16 crystals of space group P3m1 listed. Their band gaps were calculated with HSE06, run in VASP. Structures were relaxed beforehand with a different method, r2SCAN. Mean atomic mass is not a calculated result. It follows from the formula.

| crystal | band gap (eV) | mean atomic mass (u) |
|---|---|---|
| InB5Sb4As2 | 0.00 | 67.15 |
| Zn3Se2S | 2.56 | 64.36 |
| Ge3Sn | 0.00 | 84.15 |
| ZnS | 3.40 | 48.72 |
| Al2InAs3 | 1.67 | 65.59 |
| Zr2NbSiC4 | 0.00 | 43.94 |
| Mg2Zn2SeS3 | 3.00 | 44.32 |
| VWSi2C4 | 0.00 | 42.37 |
| Ga3SbP2 | 0.53 | 65.48 |
| GaAlSb2 | 0.87 | 85.06 |
| TaSi4C5 | 0.00 | 35.33 |
| CoNiRuSi6 | 0.00 | 43.02 |
| Zn3Te2S | 1.36 | 80.57 |
| Ti2WSiC4 | 0.00 | 44.46 |
| MgZn3S4 | 3.52 | 43.59 |
| Al7InN8 | 4.52 | 25.98 |

In this table, mean atomic mass does not track band gap in any visible way. Average band gap: 2.77 eV over the 5 crystals that contain sulfur, 0.69 eV over all others.